Below are 10 point defects in crystals that contain tin with their distance to the site's neighbours and density of states near the Fermi level. We computed them with PBEsol, using the unnamed code.

```
crystal     crystal structure                      defect  mean distance to neighbours (Å)  DOS within 0.4 eV of the Fermi level (states/eV per atom)
Ge2Sn                    P3m1  In-doped, cell of 24 atoms                            2.619                                                       0.15
La3Co4Sn13              Pm-3n  Al-doped, cell of 40 atoms                            3.197                                                       0.42
Hf5GaSn3             P6_3/mcm  Ti-doped, cell of 36 atoms                            2.931                                                       0.56
Nb4Sn3                 I4/mmm  Al-doped, cell of 35 atoms                            3.120                                                       0.56
In3Au4Sn3                P3m1                      25% Pt                            2.764                                                       0.35
NbSn2                    Fddd                    12.5% Sb                            3.351                                                       0.49
SnP                 rock salt  Sb-doped, cell of 32 atoms                            2.760                                                       0.33
CdSnSb2                   R3m   P-doped, cell of 28 atoms                            2.645                                                       0.27
SiSnTe                      –             12.5% Ge, sheet                            2.695                                                       0.42
SiGeSn2                  P3m1   B-doped, cell of 32 atoms                            2.280                                                       0.14
```

A larger distance to the site's neighbours tends to go with a higher density of states near the Fermi level. Not all crystals follow this. Al-doped La3Co4Sn13 has a larger distance to the site's neighbours than Ti-doped Hf5GaSn3, 3.197 Å against 2.931 Å. Its density of states near the Fermi level, 0.42 states/eV per atom, is still lower than the 0.56 states/eV per atom of Ti-doped Hf5GaSn3.